For 9 crystals that contain silver I calculated the minimum optical phonon frequency and bulk modulus with PET-OMAD-S, using UPET 0.3.1. The results are in the table.

```
crystal,structure,min. optical phonon at Γ (cm⁻¹),bulk modulus (GPa)
Ag3Au3Sn2,Pmm2,38,99.57
Cu3Ag3Sn2,Pmm2,53,101.87
Ag4HgRh2Si,R3m,57,144.05
GaAg6Sb,Pmm2,57,92.74
Al4Cu11Ag,P-4m2,70,131.38
Ag2F,CdI2 type,81,102.41
AgMo3,Pm-3n,92,238.06
NbAlAgRu,F-43m,99,175.55
MgAgSb,half-Heusler,132,61.86
```

The bulk modulus ranges from 61.86 GPa for MgAgSb to 238.06 GPa for AgMo3. I see no clear relation between minimum optical phonon frequency and bulk modulus in this table.